# The substitution energy, distance to the site's neighbours and change in volume per atom of point defects in crystals that contain sulfur

I used the unnamed code with r2SCAN+D3(BJ)-ATM to calculate the substitution energy, distance to the site's neighbours and change in volume per atom for 11 point defects in crystals that contain sulfur. The table gives the values I obtained.

```json
[
  {"crystal": "Sb2AsS2", "crystal structure": "C2/m", "defect": "Bi-doped, cell of 30 atoms", "substitution energy (eV)": 0.261, "mean distance to neighbours (Å)": 2.861, "change in volume (%)": 2.47},
  {"crystal": "AlAgSeS", "crystal structure": "R3m", "defect": "Sb-doped, +3% biaxial strain in the (0001) plane, cell of 28 atoms", "substitution energy (eV)": 1.171, "mean distance to neighbours (Å)": 2.691, "change in volume (%)": 1.14},
  {"crystal": "AlAgS2", "crystal structure": "P3m1", "defect": "Cd-doped, cell of 36 atoms", "substitution energy (eV)": 2.777, "mean distance to neighbours (Å)": 2.608, "change in volume (%)": 1.84},
  {"crystal": "HgS", "crystal structure": "zinc blende", "defect": "As-doped, cell of 54 atoms", "substitution energy (eV)": 1.655, "mean distance to neighbours (Å)": 2.492, "change in volume (%)": 0.49},
  {"crystal": "PdS", "crystal structure": "P4_2/m", "defect": "Cl-doped, cell of 32 atoms", "substitution energy (eV)": 0.428, "mean distance to neighbours (Å)": 2.431, "change in volume (%)": 0.77},
  {"crystal": "HfS2", "crystal structure": "CdI2 type", "defect": "Zn-doped, cell of 27 atoms", "substitution energy (eV)": 6.276, "mean distance to neighbours (Å)": 2.538, "change in volume (%)": -3.03},
  {"crystal": "NbPS4", "crystal structure": "I-4", "defect": "W-doped, cell of 48 atoms", "substitution energy (eV)": 1.898, "mean distance to neighbours (Å)": 2.250, "change in volume (%)": -0.79},
  {"crystal": "CdS", "crystal structure": "wurtzite", "defect": "Sn-doped, cell of 48 atoms", "substitution energy (eV)": 1.606, "mean distance to neighbours (Å)": 2.748, "change in volume (%)": 1.21},
  {"crystal": "CuAsS", "crystal structure": "Pnma", "defect": "Cl-doped, cell of 24 atoms", "substitution energy (eV)": 0.408, "mean distance to neighbours (Å)": 2.528, "change in volume (%)": 1.76},
  {"crystal": "In2S3", "crystal structure": "R-3c", "defect": "Ir-doped, cell of 30 atoms", "substitution energy (eV)": 1.092, "mean distance to neighbours (Å)": 2.402, "change in volume (%)": -2.44},
  {"crystal": "In5AgSe4S4", "crystal structure": "P-42m", "defect": "Zn-doped, cell of 28 atoms", "substitution energy (eV)": 0.476, "mean distance to neighbours (Å)": 2.408, "change in volume (%)": -2.09}
]
```

At the top of the range for change in volume per atom is Bi-doped Sb2AsS2 with 2.47 %, and at the bottom is Zn-doped HfS2 with -3.03 %. Crystals with a larger change in volume per atom mostly have a larger distance to the site's neighbours as well, though this is a tendency and not a strict rule. An example that breaks the pattern is Cl-doped PdS compared with Zn-doped HfS2. Its change in volume per atom (0.77 %) is larger than that of Zn-doped HfS2 (-3.03 %), and still its distance to the site's neighbours (2.431 Å) is smaller than the 2.538 Å of Zn-doped HfS2.

For the defects, which are neutral, the energies are calculated with the pure elements as the source and sink of atoms.